Here we summarize MS2 calculations in GPAW of the band gap and mean nearest-neighbour distance for 8 crystals of space group Fm-3m. The mean atomic mass is included for reference and follows from the formula, not from any calculation.

| crystal | mean atomic mass (u) | band gap (eV) | mean nearest-neighbour distance (Å) |
|---|---|---|---|
| K2TaCl6 | 52 | 0.00 | 2.644 |
| Mo3Si | 79 | 0.00 | 2.667 |
| AlCu3 | 54 | 0.00 | 2.500 |
| Li3Sb | 36 | 0.92 | 2.817 |
| Ba2NiWO6 | 61 | 2.42 | 2.133 |
| Cs2SiF6 | 45 | 7.75 | 2.042 |
| Rb2SiF6 | 35 | 7.83 | 2.002 |
| K2SiF6 | 24 | 8.09 | 1.969 |

The mean nearest-neighbour distance and the band gap tend to move in opposite directions, so a larger mean nearest-neighbour distance usually comes with a smaller band gap. Compare Li3Sb and K2TaCl6. The mean nearest-neighbour distance is larger for Li3Sb (2.817 Å against 2.644 Å), but the band gap of Li3Sb is larger (0.92 eV against 0.00 eV), contrary to the trend. Along K2SiF6 1.969 Å, Rb2SiF6 2.002 Å, Cs2SiF6 2.042 Å, where one element moves down its group and the rest stays the same, the mean nearest-neighbour distance goes up at every step. The mean nearest-neighbour distance spans from 1.969 Å for K2SiF6 to 2.817 Å for Li3Sb.